Volume per atom and band gap for a set of crystals of two elements

Calculations with PBE+D4 in VASP give the volume per atom and band gap of the 13 crystals of two elements listed here. The mean atomic mass requires no calculation beyond the formula, so it is not a computed result.

\begin{tabular}{lrrrr}
\hline
crystal & structure & mean atomic mass (u) & volume per atom (Å³) & band gap (eV) \\
\hline
Na2S & antifluorite & 26 & 23.1 & 2.5 \\
InSb & zinc blende & 118 & 35.0 & 0.0 \\
SnS & Pnma & 75 & 23.8 & 0.9 \\
InP & zinc blende & 73 & 25.6 & 0.6 \\
CaS & rock salt & 36 & 22.7 & 2.3 \\
Al2O3 & P-6m2 & 20 & 10.3 & 4.5 \\
TiC & rock salt & 30 & 10.0 & 0.0 \\
KCl & zinc blende & 37 & 43.1 & 4.8 \\
SiO2 & I4/mmm & 20 & 17.8 & 5.4 \\
KBr & rock salt & 60 & 36.0 & 4.5 \\
BN & P6\_3/mmc & 12 & 8.8 & 4.2 \\
InAs & zinc blende & 95 & 28.5 & 0.0 \\
In3Se & Cu3Au type & 106 & 26.0 & 0.0 \\
\hline
\end{tabular}

Crystals with a larger band gap tend to have a lower mean atomic mass. The trend does not hold everywhere. Compared with TiC, SnS has a larger band gap (0.9 eV against 0.0 eV), but its mean atomic mass is higher (75 u against 30 u).

KCl is another exception: it has the larger band gap (4.8 eV against 2.5 eV for Na2S), yet its mean atomic mass is higher, at 37 u compared with 26 u. On average, the band gap is 0.1 eV for the 4 crystals that contain indium and 3.2 eV for the rest.